### Density of states near the Fermi level, change in volume per atom and distance to the site's neighbours for a set of point defects in crystals that contain carbon

Consider 8 point defects in crystals that contain carbon. For each of them, density of states near the Fermi level, change in volume per atom and distance to the site's neighbours were calculated with LDA, using the unnamed code, and the results are collected in the table.

\begin{tabular}{lrrrrr}
\hline
crystal & crystal structure & defect & DOS within 0.4 eV of the Fermi level (states/eV per atom) & change in volume (\%) & mean distance to neighbours (Å) \\
\hline
Si2Ge3C & Imm2 & 6.67\% Bi & 0.12 & 2.8 & 2.5274 \\
Ta2Nb4C3 & Cm & Sn-doped, cell of 27 atoms & 0.42 & 0.8 & 2.4142 \\
Si4Ge2C & Cm & 25\% Ga & 0.12 & -0.7 & 2.3861 \\
Si4Ge3C & P-43m & As-doped, cell of 64 atoms & 0.12 & 0.1 & 2.3860 \\
WMo2C3 & P-6m2 & Hf-doped, cell of 24 atoms & 0.29 & 1.6 & 2.2505 \\
TiWC2 & R-3m & B-doped, cell of 52 atoms & 0.33 & 0.3 & 2.1715 \\
Mo2C & Pbcn & 12.5\% W & 0.54 & 0.1 & 2.0861 \\
VC & rock salt & 6.25\% Ti & 0.51 & 0.7 & 2.0718 \\
\hline
\end{tabular}

Distance to the site's neighbours and density of states near the Fermi level tend to move in opposite directions here, a larger distance to the site's neighbours mostly coming with a lower density of states near the Fermi level. Sn-doped Ta2Nb4C3 runs against this trend. Its distance to the site's neighbours is larger than that of As-doped Si4Ge3C (2.4142 Å against 2.3860 Å), yet its density of states near the Fermi level is higher (0.42 states/eV per atom against 0.12 states/eV per atom). Splitting the table helps. For the 3 crystals that contain germanium, the mean density of states near the Fermi level is 0.12 states/eV per atom, and for the remaining ones it is 0.42 states/eV per atom.